## Table of band gaps for crystals of space group Cm

Here are the band gaps of 8 crystals of space group Cm, as obtained from r2SCAN calculations with VASP 6.6.1. These runs start from structures that had already been relaxed with rev-vdW-DF2. The mean atomic mass is not a calculated result. It follows directly from the chemical formula.

| crystal | band gap (eV) | mean atomic mass (u) |
|---|---|---|
| PbTe3S | 0.0 | 124 |
| ReWTe4 | 0.0 | 147 |
| GaInTeSe2 | 0.0 | 94 |
| Sn8Se7S | 0.8 | 96 |
| AlBN2 | 3.1 | 16 |
| TiWTe4 | 0.0 | 124 |
| ZnGeSn2O4 | 1.3 | 55 |
| Mo4Te7S | 0.7 | 109 |

There is a tendency for the mean atomic mass to be lower where the band gap is larger. Compare Mo4Te7S with GaInTeSe2: at 0.7 eV against 0.0 eV, the band gap of Mo4Te7S is larger, while its mean atomic mass of 109 u is higher than the 94 u of GaInTeSe2. The 5 crystals that contain tellurium have a mean band gap of 0.1 eV, against 1.7 eV for the rest.